**Transverse speed of sound and elastic constant C11 calculated for crystals of space group P-3m1**

The values in the table were obtained from PET-MAD-S 1.6 calculations in UPET and cover the transverse speed of sound and elastic constant C11 of 17 crystals of space group P-3m1. The column for mean atomic mass was filled in from the formulas, not from the calculations.

| crystal | mean atomic mass (u) | transverse speed of sound (km/s) | C11 (GPa) |
|---|---|---|---|
| Ti3V3Al2C4 | 33.2 | 5.3 | 314 |
| Nb3Mo3C2N4 | 53.9 | 4.4 | 414 |
| HfTi2N3 | 52.7 | 4.2 | 417 |
| Hf2TiC3 | 73.5 | 4.1 | 459 |
| Nb4Si2CN | 56.7 | 3.9 | 285 |
| Zr2HfN3 | 67.2 | 3.8 | 377 |
| HfNbAlC | 77.6 | 3.7 | 291 |
| Ca2MgF6 | 24.3 | 3.3 | 127 |
| Mg6Te5Se | 71.9 | 2.6 | 89 |
| SrAl2GaSi | 47.9 | 2.6 | 99 |
| BaCd2P2 | 84.8 | 2.4 | 102 |
| SiSn | 73.4 | 2.4 | 82 |
| NbAl5 | 38.0 | 2.3 | 126 |
| RbKZrF6 | 36.6 | 2.1 | 57 |
| CaCd2Sb2 | 101.7 | 1.9 | 79 |
| BaCd2Sb2 | 121.1 | 1.8 | 75 |
| K2AgBr3 | 71.0 | 1.4 | 30 |

On the whole, the elastic constant C11 was higher where the transverse speed of sound was higher, although the tendency was not strict. Ti3V3Al2C4 did not follow this tendency. Its transverse speed of sound was higher than that of Hf2TiC3 (5.3 km/s against 4.1 km/s), yet its elastic constant C11 was lower, at 314 GPa against 459 GPa. Another exception was found for Mg6Te5Se and NbAl5. Although the transverse speed of sound of Mg6Te5Se was higher (2.6 km/s, compared with 2.3 km/s for NbAl5), its elastic constant C11 of 89 GPa was lower than the 126 GPa of NbAl5.